The volume per atom, density and c-axis lattice thermal conductivity at 300 K given here for 6 crystals of three elements are results of PET-OMat-S+D3(BJ) calculations run in UPET. The mean atomic mass is fixed by the formula of each crystal.

| crystal | volume per atom (Å³) | density (g/cm³) | c-axis lattice thermal conductivity at 300 K (W/(m K)) | mean atomic mass (u) |
|---|---|---|---|---|
| InAlN2 (R3m) | 13.0 | 5.4 | 68.3 | 42 |
| Al3InSb4 (I-42m) | 30.5 | 4.7 | 13.2 | 85 |
| LaScO3 (P-6m2) | 18.6 | 4.1 | 10.9 | 46 |
| ScInN2 (R-3m) | 12.0 | 6.5 | 7.4 | 47 |
| Rb2HgO2 (I4/mmm) | 24.7 | 5.4 | 2.3 | 81 |
| Sr2PI (R-3m) | 33.5 | 4.1 | 1.8 | 83 |

Crystals with a larger volume per atom tend to have a higher mean atomic mass. InAlN2 and ScInN2 are one exception to this tendency: InAlN2 has the larger volume per atom (13.0 Å³ against 12.0 Å³), yet its mean atomic mass is lower (42 u against 47 u).